## Maximum atomic spin moment and gap between filled and empty levels of point defects in crystals that contain oxygen

The table listed the maximum atomic spin moment and gap between filled and empty levels of 6 point defects in crystals that contain oxygen, calculated with mBJ in VASP 6.6.1. Before these calculations, all structures had been relaxed using r2SCAN.

| crystal | crystal structure | defect | max. spin moment of an atom (μB) | gap between filled and empty levels (eV) |
|---|---|---|---|---|
| Na3ClO | Pm-3m | S-doped, cell of 40 atoms | 0.117 | 0.00 |
| Ta2O5 | C2/c | O vacancy (site 2 of 3), cell of 27 atoms | 0.000 | 1.38 |
| KTaO3 | cubic perovskite | 16.7% N | 0.750 | 0.00 |
| SiO2 | P3_221 | F-doped, cell of 27 atoms | 0.345 | 5.95 |
| Sr2ZrTiO6 | I4/m | 4.17% N | 0.673 | 0.00 |
| Al2O3 | R-3c | Au-doped, cell of 40 atoms | 0.906 | 1.87 |

In these data, the gap between filled and empty levels did not follow the maximum atomic spin moment in any recognisable way.